Calculated band gaps for crystals that contain selenium

For this comparison I took 7 crystals that contain selenium and calculated their band gaps with LDA, using ABINIT 10.8.3. Before these calculations, I had relaxed the crystal structures with PBE. No calculation lies behind the mean atomic mass. The formula fixes it.

```
crystal  structure  mean atomic mass (u)  band gap (eV)
Cd3Se2S      I-4m2                 87.87          0.348
Mg3Se2S      I-4m2                 43.82          2.431
ZnSe      wurtzite                 72.18          0.916
Au2Se3        Fdd2                126.17          0.000
ZrSe2     fluorite                 83.06          0.000
LiYSeO        P3m1                 47.70          1.292
BeSe      wurtzite                 43.99          3.191
```

The band gap and the mean atomic mass largely move against each other: the larger the one, the lower the other, as a rule. The tendency does not hold for Cd3Se2S compared with ZrSe2. Although the band gap of Cd3Se2S is larger (0.348 eV against 0.000 eV), its mean atomic mass, 87.87 u, is higher than the 83.06 u of ZrSe2.